The table below covers 11 point defects in crystals that contain oxygen. The maximum atomic spin moment and gap between filled and empty levels in it were calculated with HSE06, using the unnamed plane-wave code. We took the structures as relaxed with r2SCAN and then ran the calculations on them.

| crystal | crystal structure | defect | max. spin moment of an atom (μB) | gap between filled and empty levels (eV) |
|---|---|---|---|---|
| Ba2CoO4 | Pnma | Fe-doped, cell of 28 atoms | 3.037 | 2.21 |
| Mg2SiO4 | Cmc2_1 | B-doped, cell of 42 atoms | 0.633 | 2.64 |
| LaNbO4 | I4_1/a | Ru-doped, cell of 48 atoms | 0.542 | 1.84 |
| SrO2 | Cmcm | La-doped, cell of 36 atoms | 0.502 | 3.11 |
| TiO2 | Pnma | P-doped, cell of 24 atoms | 0.494 | 0.93 |
| MgSiO3 | Cmcm | 25% Bi | 0.435 | 1.80 |
| SrTiO3 | I4/mcm | Na-doped, cell of 40 atoms | 0.368 | 0.00 |
| Zn2GaNO2 | Cmc2_1 | Cd-doped, cell of 36 atoms | 0.366 | 0.83 |
| Na3LiAl4O8 | C2 | Na vacancy (site 2 of 2), cell of 31 atoms | 0.228 | 0.14 |
| Mg2HfGeO6 | R3 | Bi-doped, cell of 40 atoms | 0.191 | 1.25 |
| KNbO3 | P4mm | K vacancy, cell of 29 atoms | 0.159 | 0.00 |

There's a tendency here. Where the gap between filled and empty levels is larger, the maximum atomic spin moment is usually larger as well. Against the trend, Bi-doped Mg2HfGeO6 has a larger gap between filled and empty levels than Na-doped SrTiO3, 1.25 eV against 0.00 eV, and a maximum atomic spin moment that is smaller, 0.191 μB against 0.368 μB.